The following table brings together 11 point defects in crystals that contain oxygen, with substitution energy and gap between filled and empty levels for each, as calculated with PBEsol in the program GPAW.

| crystal | crystal structure | defect | substitution energy (eV) | gap between filled and empty levels (eV) |
|---|---|---|---|---|
| TiO2 | I4_1/amd | Al-doped, +2.4% biaxial strain in the (001) plane, cell of 24 atoms | 3.3 | 0.00 |
| MgZn3O4 | Pm | Cu-doped, cell of 32 atoms | 2.6 | 0.00 |
| KZn2BCl2O3 | R32 | S-doped, cell of 36 atoms | 3.2 | 0.00 |
| Zn3CdO4 | P3m1 | P-doped, cell of 32 atoms | 4.4 | 0.00 |
| InCu7O4 | P2/m | F-doped, cell of 24 atoms | -0.3 | 0.00 |
| TaNbO5 | Pmc2_1 | Ru-doped, cell of 28 atoms | 8.0 | 0.05 |
| La2O3 | P-3m1 | N-doped, +1.5% biaxial strain in the (0001) plane, cell of 30 atoms | 5.3 | 0.13 |
| ZnAg2SiO4 | Pc | Ge-doped, cell of 32 atoms | 3.2 | 0.32 |
| CaMgSi2O6 | C2/c | Bi-doped, cell of 40 atoms | 7.6 | 0.36 |
| Au2O3 | Fdd2 | N-doped, cell of 30 atoms | 3.0 | 0.85 |
| LuPO4 | I4_1/amd | Y-doped, cell of 36 atoms | -0.4 | 6.00 |

The substitution energy and the gap between filled and empty levels show no clear connection in this table.

The defect energies assume neutral defects and atoms that are exchanged with the pure elements.